Defect formation energy and maximum atomic spin moment in gallium vacancies, calculated values

Each row gives one of 11 gallium vacancies, with the defect formation energy and maximum atomic spin moment calculated with PBEsol in the unnamed code.

```
crystal     crystal structure                                      defect  defect formation energy (eV)  max. spin moment of an atom (μB)
TaGa2SbO8                Cmmm                Ga vacancy, cell of 23 atoms                         10.23                              0.59
Al2Ga2GeO8               C2/m                Ga vacancy, cell of 25 atoms                          9.53                              0.56
AlGa2InO6                  Cm  Ga vacancy (site 2 of 2), cell of 29 atoms                          9.10                              0.55
Al2GaInN4                  Cm  Ga vacancy (site 1 of 2), cell of 31 atoms                          7.43                              0.53
GaN               zinc blende                Ga vacancy, cell of 31 atoms                          6.36                              0.44
AlGa3O6                    R3  Ga vacancy (site 2 of 3), cell of 39 atoms                          9.25                              0.39
ZnGa2O4                spinel                Ga vacancy, cell of 27 atoms                          9.19                              0.38
Ga2SeS2                I4_1md                Ga vacancy, cell of 39 atoms                          3.34                              0.29
GaInCu2O4                C2/m                Ga vacancy, cell of 31 atoms                          5.70                              0.24
Lu3GaO6                   R-3  Ga vacancy (site 2 of 2), cell of 39 atoms                          9.10                              0.23
GaBO3                    R-3c                Ga vacancy, cell of 39 atoms                         10.24                              0.19
```

- At 10.24 eV, the defect formation energy of the Ga vacancy in GaBO3 is the highest in the table. That of the Ga vacancy in Ga2SeS2, at 3.34 eV, is the lowest.
- No clear link between the defect formation energy and the maximum atomic spin moment appears in these data.
- Averaged over the 8 crystals that contain oxygen, the defect formation energy is 9.04 eV, against 5.71 eV for the rest.
- For the Ga vacancy in AlGa2InO6 and the Ga vacancy in AlGa3O6, the defect formation energy is close, at 9.10 eV and 9.25 eV. The maximum atomic spin moment, at 0.55 μB and 0.39 μB, is not.

The defects carry no charge, and the energies assume exchange of atoms with the pure elements.